**The density, mean nearest-neighbour distance, lattice parameter c and formation energy of crystals of space group Pmmm that contain oxygen**

Using SIESTA with LDA, the density, mean nearest-neighbour distance, lattice parameter c and formation energy were calculated for 7 crystals of space group Pmmm that contain oxygen, and the table below gives the values.

| crystal | density (g/cm³) | mean nearest-neighbour distance (Å) | c (Å) | formation energy (eV/atom) |
|---|---|---|---|---|
| CaCuSeO | 4.718 | 2.2524 | 4.66 | −1.162 |
| KNaTaNbO6 | 5.882 | 2.1280 | 5.57 | −3.031 |
| RbHf2AlSO5 | 6.176 | 2.0805 | 5.91 | −2.898 |
| TaNbO4 | 8.191 | 1.9953 | 6.92 | −3.107 |
| TaWO4 | 10.740 | 1.9754 | 6.95 | −2.760 |
| HfV2WO8 | 7.712 | 1.9453 | 6.62 | −2.962 |
| NbVCr2O8 | 5.294 | 1.9061 | 6.40 | −2.642 |

- In most cases, a crystal with a larger lattice parameter c also has a higher density.
- For NbVCr2O8 and KNaTaNbO6 the tendency does not hold. With 6.40 Å, the lattice parameter c of NbVCr2O8 is larger than the 5.57 Å of KNaTaNbO6, yet its density, 5.294 g/cm³, is lower than 5.882 g/cm³.
- At one end of the range lies TaWO4, with a lattice parameter c of 6.95 Å. At the other lies CaCuSeO, with 4.66 Å.
- Close in lattice parameter c (6.92 Å and 6.95 Å), the crystals TaNbO4 and TaWO4 are far apart in density, at 8.191 g/cm³ and 10.740 g/cm³.